The table collects LDA results from SIESTA 5.4.2 for the gap between filled and empty levels and maximum atomic spin moment of 7 point defects in crystals that contain fluorine.

| crystal | crystal structure | defect | gap between filled and empty levels (eV) | max. spin moment of an atom (μB) |
|---|---|---|---|---|
| Li3FeF6 | P-31m | 5.56% O | 0.709 | 4.13 |
| Cs2TlFeF6 | Fm-3m | Hg-doped, cell of 40 atoms | 0.000 | 4.08 |
| SrF2 | fluorite | O-doped, cell of 24 atoms | 0.000 | 0.89 |
| MgZnF4 | Cmmm | H interstitial, −2% biaxial strain in the (001) plane, cell of 25 atoms | 1.114 | 0.54 |
| AlF3 | ReO3 type | Al vacancy, cell of 31 atoms | 0.226 | 0.44 |
| KMgF3 | cubic perovskite | Mg vacancy, cell of 39 atoms | 0.000 | 0.24 |
| CaF2 | fluorite | F vacancy, cell of 23 atoms | 0.357 | 0.15 |

Across the table, the maximum atomic spin moment does not follow the gap between filled and empty levels in any clear way. With 4.13 μB, Li3FeF6 with 5.56% O tops the table in maximum atomic spin moment, and the F vacancy in CaF2 comes last with 0.15 μB.